Lattice parameter b and lattice parameter c across crystals of space group Imm2 that contain tellurium

The table lists lattice parameter b and lattice parameter c for 8 crystals of space group Imm2 that contain tellurium, calculated with rev-vdW-DF2 in VASP 6.6.1.

```json
[
  {"crystal": "Mo2Te3S", "b (Å)": 27.997, "c (Å)": 5.9198},
  {"crystal": "WMo3Te6S2", "b (Å)": 27.689, "c (Å)": 5.9531},
  {"crystal": "W3MoTe8", "b (Å)": 28.186, "c (Å)": 6.1229},
  {"crystal": "TaW3Te8", "b (Å)": 27.949, "c (Å)": 6.1843},
  {"crystal": "TaMo3Te8", "b (Å)": 27.672, "c (Å)": 6.1912},
  {"crystal": "Nb3WTe8", "b (Å)": 27.667, "c (Å)": 6.2808},
  {"crystal": "Ti3WTe8", "b (Å)": 27.369, "c (Å)": 6.3913},
  {"crystal": "Re3WTe8", "b (Å)": 27.640, "c (Å)": 6.4257}
]
```

In most cases, the lattice parameter b decreases as the lattice parameter c increases. Against this tendency, W3MoTe8 has a larger lattice parameter c than Mo2Te3S (6.1229 Å against 5.9198 Å) and still a larger lattice parameter b (28.186 Å against 27.997 Å). Separating the 4 crystals that contain molybdenum gives a mean lattice parameter b of 27.886 Å for them and 27.656 Å for the rest. The largest lattice parameter b is found for W3MoTe8 and the smallest lattice parameter b for Ti3WTe8, at 28.186 Å and 27.369 Å.